## Young's modulus and band gap of selected crystals that contain carbon

All values below are calculated results, not measurements: Young's modulus and band gap of 11 crystals that contain carbon, obtained with r2SCAN+D3(BJ) using the unnamed plane-wave code.

```
crystal       structure  Young's modulus (GPa)  band gap (eV)
TiNbCN           P4/mmm                    523           0.00
TaNbC2           P4/mmm                    593           0.00
H16Se2C11           P-1                     12           1.56
CuH12C4N20F2       P4nc                     43           1.63
HgH4C3I2N           P-1                     11           2.50
CSO                 R3m                     10           5.11
H16C11S2            P-1                     10           1.83
Sc4C3N            Pm-3m                    240           0.00
TiNbAsC          P4/mmm                    287           0.00
TiNbPC           P4/mmm                    339           0.00
PH2C8OF3            P-1                     16           1.55
```

In most cases, the crystal with the larger band gap has the lower Young's modulus. CuH12C4N20F2 and H16Se2C11 do not fit the tendency. The band gap of CuH12C4N20F2 is larger (1.63 eV against 1.56 eV), while its Young's modulus is higher (43 GPa against 12 GPa).